## Crystals of the CdI2 type: shear modulus, elastic constant C11 and lattice parameter c

Listed here are 10 crystals of the CdI2 type together with their shear modulus, elastic constant C11 and lattice parameter c. The calculations used PBEsol as implemented in VASP.

| crystal | shear modulus (GPa) | C11 (GPa) | c (Å) |
|---|---|---|---|
| In2Cu | 16.5 | 71 | 6.30 |
| Ag2F | 23.4 | 129 | 5.74 |
| CaGe2 | 28.8 | 107 | 4.87 |
| SrGe2 | 29.8 | 102 | 5.07 |
| BaGe2 | 30.7 | 92 | 5.24 |
| SrSi2 | 35.2 | 131 | 5.02 |
| Al2Cu | 56.2 | 149 | 6.16 |
| V2C | 91.8 | 467 | 4.48 |
| NbRe2 | 131.1 | 493 | 2.73 |
| Co2Ir | 145.6 | 536 | 6.13 |

Crystals with a higher shear modulus mostly have a higher elastic constant C11 as well. The trend does not hold for BaGe2 and Ag2F. Although the shear modulus of BaGe2 is higher (30.7 GPa versus 23.4 GPa), its elastic constant C11 is lower (92 GPa versus 129 GPa). At the top of the range in shear modulus stands Co2Ir with 145.6 GPa. At the bottom stands In2Cu with 16.5 GPa. The shear modulus increases step by step along CaGe2 28.8 GPa, SrGe2 29.8 GPa, BaGe2 30.7 GPa, in which a single element moves down its group. A mean shear modulus of 29.8 GPa holds for the 3 crystals that contain germanium, against 71.4 GPa for the rest.